The table below lists the surface energy and mean nearest-neighbour distance of 13 films with (001) faces that contain silicon. I calculated all values with PET-OMat-S in UPET.

| crystal | crystal structure | film | surface energy (J/m²) | mean nearest-neighbour distance (Å) |
|---|---|---|---|---|
| VW2Si6(001) | Immm | 9.5 Å | 2.617 | 2.5412 |
| NbIrSi(001) | Pnma | 3.6 Å | 2.406 | 2.4762 |
| WSi2(001) | I4/mmm | 7.9 Å | 2.271 | 2.5572 |
| Ta2WSi6(001) | C222 | 19.6 Å | 1.903 | 2.5576 |
| NiRuSi2(001) | P2_1 | 9.1 Å | 1.810 | 2.3677 |
| NbSi2(001) | I4/mmm | 8.2 Å | 1.789 | 2.5697 |
| Cr2MoSi6(001) | C222 | 12.9 Å | 1.652 | 2.4524 |
| CeFeNiSi(001) | Cmcm | 4.0 Å | 1.493 | 2.2352 |
| PtSi(001) | Pnma | 14.9 Å | 1.383 | 2.4316 |
| PdSi(001) | Pnma | 9.2 Å | 1.350 | 2.4402 |
| NiSi(001) | P2_13 | 8.9 Å | 0.845 | 2.3236 |
| Pd2SiGe(001) | P2_1 | 16.1 Å | 0.732 | 2.4590 |
| SrCaSi(001) | Pnma | 4.5 Å | 0.429 | 2.9825 |

I looked for a connection between the mean nearest-neighbour distance and the surface energy but see none that is clear. The surface energy is highest for VW2Si6(001), with 2.617 J/m², and lowest for SrCaSi(001), with 0.429 J/m².